### Computed maximum shift of a host atom, outward shift of the neighbours and defect formation energy for point defects in crystals that contain germanium

The table below lists the maximum shift of a host atom, outward shift of the neighbours and defect formation energy of 15 point defects in crystals that contain germanium, as calculated with MACE-MPA-0 in MACE.

\begin{tabular}{lrrrrr}
\hline
crystal & crystal structure & defect & max. shift of a host atom (Å) & mean outward shift of neighbours (Å) & defect formation energy (eV) \\
\hline
Rb4GeS4 & P-43m & Ge vacancy, cell of 35 atoms & 0.86 & 0.9 & 4.010 \\
LiTaGeO5 & C2/c & Ta vacancy, cell of 31 atoms & 0.47 & 0.1 & 18.189 \\
Si3Ge2SnN8 & Pm & Ge vacancy (site 1 of 2), cell of 27 atoms & 0.46 & -0.2 & 7.832 \\
In2Ge2O7 & C2/m & O vacancy (site 2 of 3), cell of 32 atoms & 0.41 & -0.4 & 3.294 \\
Si3Ge5 & P-42m & Si vacancy (site 1 of 2), −1\% biaxial strain in the (001) plane, cell of 31 atoms & 0.30 & -0.3 & 1.933 \\
Ge5SnN8 & Pm & Ge vacancy (site 1 of 5), cell of 27 atoms & 0.27 & 0.0 & 8.179 \\
Si5Ge3 & P3m1 & Ge vacancy (site 2 of 3), cell of 31 atoms & 0.26 & -0.2 & 2.819 \\
Mg2SiGeN4 & I-4 & Si vacancy, cell of 39 atoms & 0.22 & 0.2 & 12.194 \\
Ti4Co7Ge6 & Im-3m & Ge-on-Co antisite (4-fold site), cell of 34 atoms & 0.20 & 0.2 & 1.294 \\
NiPd2IrGe2 & P-4m2 & Ge-on-Ir antisite, cell of 24 atoms & 0.19 & 0.0 & 1.089 \\
SiGeSn2O8 & Cmmm & O vacancy (next to 1 Si), cell of 23 atoms & 0.18 & 0.2 & 3.903 \\
GeSn3O8 & Immm & Ge-on-Sn antisite (site 2 of 2), cell of 24 atoms & 0.11 & -0.1 & 0.590 \\
Hf2Ge & I4/mcm & Ge vacancy, cell of 23 atoms & 0.07 & 0.0 & 1.039 \\
Ti3Co3Si2Ge & P-62m & Ge-on-Si antisite, cell of 27 atoms & 0.06 & 0.0 & 0.546 \\
Cr2GeC & P6\_3/mmc & Ge vacancy, cell of 31 atoms & 0.02 & 0.0 & 1.272 \\
\hline
\end{tabular}

A larger maximum shift of a host atom is, for the most part, accompanied by a higher defect formation energy. One departure from the trend concerns the O vacancy in In2Ge2O7 and the Si vacancy in Mg2SiGeN4. With a maximum shift of a host atom of 0.41 Å, the O vacancy in In2Ge2O7 lies above the Si vacancy in Mg2SiGeN4 at 0.22 Å, but its defect formation energy, 3.294 eV, is lower than that of the Si vacancy in Mg2SiGeN4, 12.194 eV.

A similar departure is observed when the Si vacancy in Si3Ge5 is compared with the O vacancy in SiGeSn2O8. The maximum shift of a host atom is larger for the Si vacancy in Si3Ge5 (0.30 Å) than for the O vacancy in SiGeSn2O8 (0.18 Å), whereas the defect formation energy of the Si vacancy in Si3Ge5 (1.933 eV) is lower than that of the O vacancy in SiGeSn2O8 (3.903 eV). The values of maximum shift of a host atom are bounded by those of the Ge vacancy in Rb4GeS4 and the Ge vacancy in Cr2GeC, at 0.86 Å and 0.02 Å respectively.

The defects are neutral, and their energies refer to atoms exchanged with the pure elements.